Calculated volume per atom and density of states near the Fermi level for crystals that contain niobium

Calculated volume per atom and density of states near the Fermi level of 6 crystals that contain niobium. Method LDA, program VASP 6.6.1.

| crystal | structure | volume per atom (Å³) | DOS within 0.2 eV of the Fermi level (states/eV per atom) |
|---|---|---|---|
| ZrNbCN | I4_1md | 11.41 | 0.32 |
| TiNbAlC | P-6m2 | 13.74 | 0.34 |
| Nb2VSi5Ge | I4mm | 14.02 | 0.34 |
| NbSi2 | P6_422 | 14.30 | 0.39 |
| NbSi | Cmmm | 15.22 | 0.52 |
| NbSe2 | P6_3/mmc | 20.26 | 0.83 |

Volume per atom is largest for NbSe2 (20.26 Å³) and smallest for ZrNbCN (11.41 Å³). Crystals with a larger volume per atom mostly have a higher density of states near the Fermi level.